I ran SevenNet-0 calculations in SevenNet for 16 crystals of space group I-42m that contain oxygen, and the table gives the maximum zone-centre phonon frequency without LO shift, formation energy, minimum optical phonon frequency and volume per atom that came out of them.

```
crystal    max. phonon at Γ, no LO shift (cm⁻¹)  formation energy (eV/atom)  min. optical phonon at Γ (cm⁻¹)  volume per atom (Å³)
NaLaRu2O6                                 552.4                       -1.71                           -125.3                  12.0
Na2CaSiO4                                 851.6                       -2.45                             93.5                  13.0
SrHfAl2O6                                 745.6                       -3.06                           -220.1                  10.3
NaLaTi2O6                                 779.2                       -3.07                           -104.1                  11.8
SrHf2PbO6                                 787.9                       -3.02                            -82.0                  14.0
LaLuTi2O6                                 607.7                       -3.20                           -172.0                  11.9
KScZr2O6                                  779.7                       -3.03                           -217.4                  13.2
KNb2BiO6                                  703.1                       -2.09                            -81.5                  13.4
SrZr2PbO6                                 766.1                       -2.86                            -97.9                  14.5
BaCaHf2O6                                 780.8                       -3.38                            -96.5                  14.0
BaSrZr2O6                                 768.1                       -3.26                            -55.9                  14.9
K2CaSiO4                                  838.7                       -2.35                            -36.0                  16.7
LaAl2BiO6                                 720.9                       -2.71                           -138.1                  11.0
BaZrAl2O6                                 681.0                       -2.91                           -210.8                  11.1
SrTi2PbO6                                 774.0                       -2.75                           -153.8                  12.4
InAgSn2O6                                 753.4                       -1.24                           -201.8                  12.9
```

Crystals with a larger volume per atom mostly have a higher minimum optical phonon frequency as well. The tendency does not hold for KScZr2O6 and NaLaTi2O6. The volume per atom of KScZr2O6 is 13.2 Å³ and that of NaLaTi2O6 is 11.8 Å³, but the minimum optical phonon frequency of KScZr2O6, -217.4 cm⁻¹, is lower than the -104.1 cm⁻¹ of NaLaTi2O6. The series SrTi2PbO6 12.4 Å³, SrZr2PbO6 14.5 Å³, SrHf2PbO6 14.0 Å³ differs in a single element, taken from successive rows of one group, yet the volume per atom does not move steadily one way.

I follow the usual convention here and write imaginary phonon frequencies as negative numbers. Any negative value in the table therefore marks a structure that is not stable in this form.